Calculated formation energy, volume per atom and density for crystals that contain silicon

Calculated quantities: formation energy, volume per atom and density. Set: 15 crystals that contain silicon. Method: PBEsol. Program: the unnamed code. Mean atomic masses are obtained from the formulas, not from the calculations.

| crystal | structure | formation energy (eV/atom) | volume per atom (Å³) | mean atomic mass (u) | density (g/cm³) |
|---|---|---|---|---|---|
| TiSiC | I-4m2 | -0.05 | 11.544 | 29.32 | 4.2 |
| ZrHfSi2O8 | Cm | -3.04 | 11.622 | 37.82 | 5.4 |
| Y3Si5N9O | Pbcm | -1.66 | 11.835 | 30.51 | 4.3 |
| NbMoSiC | P-6m2 | -0.44 | 13.092 | 57.24 | 7.3 |
| Ni3PtSi2Ge2 | Pm | -0.51 | 13.256 | 71.57 | 9.0 |
| TiCoNiSi6 | Imm2 | -0.43 | 13.651 | 37.11 | 4.5 |
| PdMoSi2 | P4/mmm | -0.36 | 13.730 | 64.64 | 7.8 |
| Ni5Pd3Si2Ge6 | Pm | -0.44 | 13.861 | 69.04 | 8.3 |
| MgZnSi2O6 | I222 | -2.55 | 14.065 | 24.18 | 2.9 |
| NiPt3Si4 | P2_1/m | -0.69 | 14.129 | 94.53 | 11.1 |
| Pd3PtSi4 | Pm | -0.66 | 14.631 | 78.34 | 8.9 |
| Zr2AlSi2 | Immm | -0.82 | 16.887 | 53.12 | 5.2 |
| Zr2NbSi2 | P4/mbm | -0.93 | 17.327 | 66.30 | 6.4 |
| Si5Ge4C | Imm2 | 0.13 | 18.503 | 44.30 | 4.0 |
| LaAlSi2 | P-3m1 | -0.55 | 21.086 | 55.52 | 4.4 |

The highest formation energy in the table belongs to Si5Ge4C (0.13 eV/atom), the lowest to ZrHfSi2O8 (-3.04 eV/atom). Mean atomic mass and formation energy do not follow each other in any evident way here. Splitting the table into the 3 crystals that contain oxygen and the remainder gives mean formation energies of -2.42 eV/atom and -0.48 eV/atom, respectively. The mean atomic mass is almost equal for ZrHfSi2O8 (37.82 u) and TiCoNiSi6 (37.11 u). The formation energy, however, differs clearly: -3.04 eV/atom against -0.43 eV/atom.